Calculated density, volume per atom and formation energy for crystals that contain zinc

The table lists the density, volume per atom and formation energy of 18 crystals that contain zinc, calculated with PET-OMat-S in UPET.

```
crystal	structure	density (g/cm³)	volume per atom (Å³)	formation energy (eV/atom)
MnZn3Te3Se	Amm2	5.2	28.5	-0.4485
YZn2	cubic Laves	6.3	19.3	-0.3554
ZnGeN2	P3m1	5.8	12.0	-0.0654
LaZn5	P6/mmm	7.0	18.4	-0.3192
Ti6ZnNi	Pm-3	5.5	15.6	-0.1449
ZnAlSbS	R3m	4.0	25.4	-0.4256
MgZnCd2Te4	P222_1	5.0	34.1	-0.5662
ZnAl2SiN4	Pm	4.0	10.6	-1.0833
Mg2ZnN2	P-3m1	4.1	11.6	-0.3124
Zn5Hg2TeS6	R3m	5.3	23.3	-0.5222
ZnCdGe2P4	I-4	4.3	21.8	-0.1575
Mg5Zn	P2/m	2.4	21.2	-0.0126
ZnCuSi2	Pmn2_1	5.1	15.1	0.2159
Sr2ZnPdSi6	Cm	4.5	19.2	-0.3451
Zn2HgTe3	I2_12_12_1	6.9	28.5	-0.2412
ZnFe2S4	spinel	4.5	16.1	-0.4636
ZnBe3Se4	P-43m	4.5	18.9	-0.7567
CaZn3Ga	I4mm	5.2	19.5	-0.2927
```

Sorting by volume per atom does not bring the formation energy into any recognisable order for this set. At the top of the range of volume per atom is MgZnCd2Te4 with 34.1 Å³. At the bottom is ZnAl2SiN4 with 10.6 Å³.